For 14 crystals of space group Pmmn, the table reports density and shear modulus as obtained from calculations with PET-OMAD-S. These calculations were carried out in UPET 0.3.1.

| crystal | density (g/cm³) | shear modulus (GPa) |
|---|---|---|
| Nb2O5 | 4.5 | 50 |
| ZrTiC2 | 6.0 | 157 |
| AlNi | 6.0 | 62 |
| Al4CuIr | 6.2 | 38 |
| MgCdO2 | 6.2 | 69 |
| ScInN2 | 6.6 | 106 |
| AlAg | 7.0 | 45 |
| RuC2 | 7.2 | 144 |
| WMoSi4 | 8.1 | 164 |
| HfTiC2 | 9.3 | 164 |
| HfTiN2 | 10.1 | 152 |
| Ag2PdSn | 10.7 | 32 |
| ZrHfN2 | 10.7 | 148 |
| CuIr | 16.4 | 100 |

The shear modulus varies without a clear dependence on the density. Averaged over the 3 crystals that contain titanium, the shear modulus is 158 GPa. For the rest of the table the mean is 87 GPa.